Below are calculated mean nearest-neighbour distance, maximum atomic spin moment and Young's modulus for 8 crystals that contain germanium. Method: PBEsol, program: unnamed code.

| crystal | structure | mean nearest-neighbour distance (Å) | max. spin moment of an atom (μB) | Young's modulus (GPa) |
|---|---|---|---|---|
| FeSiGe | I4/mmm | 2.3643 | 0.110 | 267 |
| Fe2SiGe3 | I4mm | 2.3960 | 0.153 | 232 |
| GaCo3Ge2 | P6/mmm | 2.3903 | 0.216 | 237 |
| Mn3ZnGe2 | P6/mmm | 2.4585 | 1.541 | 171 |
| Mn3Ge2Sn | P6/mmm | 2.4933 | 1.993 | 220 |
| Sc2Zn4FeGe2 | I4/mmm | 2.5707 | 2.139 | 127 |
| Fe6Ge2C | P-62m | 2.2324 | 2.192 | 214 |
| FeCoRuGe | F-43m | 2.5105 | 2.848 | 218 |

The highest Young's modulus belongs to FeSiGe (267 GPa), the lowest to Sc2Zn4FeGe2 (127 GPa). As a rule, though with exceptions, the maximum atomic spin moment is smaller where the Young's modulus is higher. This does not hold for FeCoRuGe and Mn3ZnGe2, though: the Young's modulus of FeCoRuGe is higher (218 GPa compared with 171 GPa), yet its maximum atomic spin moment is larger than that of Mn3ZnGe2 (2.848 μB compared with 1.541 μB).